### Densities of crystals that contain arsenic

This table holds calculated densities for 11 crystals that contain arsenic. The method is SevenNet-0, the program SevenNet. The mean atomic mass needs no calculation beyond the formula. Calculations of this kind do not show whether all these crystals can be made. Some exist only on paper.

```
crystal,structure,mean atomic mass (u),density (g/cm³)
PtAs2,Pa-3,115.0,10.30
In3BiAsP,Imm2,109.9,5.76
GaIn3Sb2As2,P3m1,100.9,5.33
AlGa5Sb5As,Cm,88.3,5.05
GaInAsN,Pmm2,68.4,5.76
AlInAsP,Pm,61.9,4.17
Al2InBAs4,Pm,59.9,4.51
Al2GaAs3,I-4m2,58.1,4.09
In6AsPO8,P23,57.7,5.32
InB2AsP2,I-4m2,45.6,4.67
AlB2AsP2,I-4m2,30.9,3.41
```

- A higher mean atomic mass tends to go with a higher density.
- One exception is AlInAsP. Its mean atomic mass is higher than that of In6AsPO8, 61.9 u against 57.7 u, but its density is lower, 4.17 g/cm³ against 5.32 g/cm³.
- With more room per atom (24.7 Å³ against 18.0 Å³), AlInAsP ends up less dense than In6AsPO8, even though its atoms are heavier.
- PtAs2 has the highest density, 10.30 g/cm³, and AlB2AsP2 the lowest, 3.41 g/cm³.
- The 5 crystals that contain aluminium have a mean density of 4.25 g/cm³, the others one of 6.19 g/cm³.